### Calculated defect formation energy and outward shift of the neighbours of zinc vacancies

The table below lists the defect formation energy and outward shift of the neighbours of 15 zinc vacancies, calculated with PET-OMat-S in UPET.

```
crystal      crystal structure                                                                                 defect  defect formation energy (eV)  mean outward shift of neighbours (Å)
Zn4CdTe4Se                 R3m                                             Zn vacancy (site 1 of 4), cell of 29 atoms                         2.242                                 -0.10
MgZn3O4                     Cm  Zn vacancy (site 3 of 3), −2.4% biaxial strain in the (11-20) plane, cell of 31 atoms                         5.350                                  0.13
ZnCd3Se2S2                  Cm                                                           Zn vacancy, cell of 31 atoms                         3.343                                 -0.13
ZnCu2GeS4                I-42m                                                           Zn vacancy, cell of 31 atoms                         1.949                                 -0.10
Zn6SeS5                   P3m1                                             Zn vacancy (site 2 of 6), cell of 35 atoms                         2.907                                 -0.15
Zn3Cd3SeS5                P3m1                                    Zn vacancy (next to 3 S and 1 Se), cell of 35 atoms                         3.507                                  0.07
Zn2SeS                   P-4m2                                                           Zn vacancy, cell of 31 atoms                         3.484                                 -0.07
Zn3SeS2                    R3m                                             Zn vacancy (site 1 of 6), cell of 35 atoms                         3.475                                 -0.04
ZnSiH6                    Imma                                                           Zn vacancy, cell of 31 atoms                         2.044                                  0.10
Zn4Te3S                  P-43m                                                           Zn vacancy, cell of 31 atoms                         2.013                                 -0.12
ZnAlInO4                   R3m                                                           Zn vacancy, cell of 48 atoms                         5.545                                  0.16
ZnGa2O4                 spinel                                                           Zn vacancy, cell of 27 atoms                         6.114                                  0.12
Zn2Cd3HgSe6               P3m1                                             Zn vacancy (site 1 of 2), cell of 35 atoms                         2.770                                  0.00
ZnGeCl6                      –                                                    Zn vacancy, sheet, cell of 31 atoms                         5.234                                  0.02
ZnSnN2                     R3m                                                           Zn vacancy, cell of 27 atoms                         4.302                                  0.26
```

Where the defect formation energy is higher, the outward shift of the neighbours is usually larger too. One pair that goes against it is the Zn vacancy in Zn2SeS (defect formation energy 3.484 eV, outward shift of the neighbours -0.07 Å) and the Zn vacancy in ZnSiH6 (defect formation energy 2.044 eV, outward shift of the neighbours 0.10 Å). The Zn vacancy in Zn2SeS has the higher defect formation energy, yet its outward shift of the neighbours is smaller. The Zn vacancy in Zn6SeS5 and the Zn vacancy in ZnCu2GeS4 also break the trend. Of the two, the Zn vacancy in Zn6SeS5 has the higher defect formation energy, 2.907 eV compared with 1.949 eV, yet its outward shift of the neighbours, -0.15 Å, is smaller than that of the Zn vacancy in ZnCu2GeS4, -0.10 Å. The defect formation energy ranges from 1.949 eV for the Zn vacancy in ZnCu2GeS4 up to 6.114 eV for the Zn vacancy in ZnGa2O4.